Calculated values of density, formation energy and net spin moment per atom across crystals of space group C2/m

Each row of the table corresponds to one of 12 crystals of space group C2/m and gives its density, formation energy and net spin moment per atom. The values were calculated with PBEsol using VASP.

| crystal | density (g/cm³) | formation energy (eV/atom) | net moment per atom (μB) |
|---|---|---|---|
| Fe5Pt2 | 12.55 | 0.000 | 1.99 |
| CrFe4 | 8.40 | 0.031 | 1.60 |
| GdAlO3 | 5.98 | −3.307 | 1.40 |
| Co5Pd3 | 10.48 | 0.094 | 1.22 |
| Mn3Cd3O8 | 6.25 | −1.446 | 0.72 |
| Cr3Mo4N7 | 8.13 | −0.465 | 0.52 |
| CoCuAu2 | 14.99 | 0.216 | 0.43 |
| Li3Mn3SbO8 | 4.62 | −1.738 | 0.20 |
| Ni2Rh3Ru | 11.61 | 0.084 | 0.10 |
| Mn5O8 | 5.15 | −1.743 | 0.08 |
| Ni3Cu4 | 9.40 | 0.022 | 0.02 |
| LiCrO2 | 4.46 | −2.142 | 0.00 |

The density ranges from 4.46 g/cm³ for LiCrO2 up to 14.99 g/cm³ for CoCuAu2. As a rule, though not without exceptions, the crystals whose density is higher are also those whose formation energy is higher. An example that runs the other way is Fe5Pt2, whose density of 12.55 g/cm³ is higher than the 8.40 g/cm³ of CrFe4, while its formation energy, 0.000 eV/atom, is lower than the 0.031 eV/atom found for CrFe4. Splitting the table into the 5 crystals that contain oxygen and all others gives mean densities of 5.29 g/cm³ and 10.79 g/cm³, respectively.